Computed effective electron mass and band gap for crystals that contain aluminium

The table below lists the calculated effective electron mass and band gap of 8 crystals that contain aluminium. All values were obtained with vdW-DF2 in SIESTA. The crystal structures used here had been relaxed beforehand with a different method, PBE.

| crystal | structure | electron mass (mₑ) | band gap (eV) |
|---|---|---|---|
| Al5As3P2 | R3m | 0.36 | 1.66 |
| AlGaIn2N4 | Cm | 0.12 | 0.88 |
| AlGaIn2O6 | R3 | 0.22 | 1.99 |
| YAl2InN4 | Cm | 0.22 | 1.88 |
| YAlIn2N4 | Cm | 0.16 | 0.83 |
| AlIn2BN4 | Cm | 0.17 | 0.73 |
| AlGaIn2P4 | R3m | 0.10 | 0.79 |
| ScAlIn2N4 | Cm | 0.20 | 1.39 |

The largest effective electron mass in the table belongs to Al5As3P2 (0.36 mₑ), and the smallest belongs to AlGaIn2P4 (0.10 mₑ). There is a broad tendency for the effective electron mass to be larger in crystals whose band gap is larger. Compare AlGaIn2N4 with AlIn2BN4. The band gap is larger for AlGaIn2N4 (0.88 eV against 0.73 eV), but the effective electron mass of AlGaIn2N4 is smaller (0.12 mₑ against 0.17 mₑ). Averaged over the 3 crystals that contain gallium, the effective electron mass is 0.15 mₑ, compared with 0.22 mₑ for the remaining ones.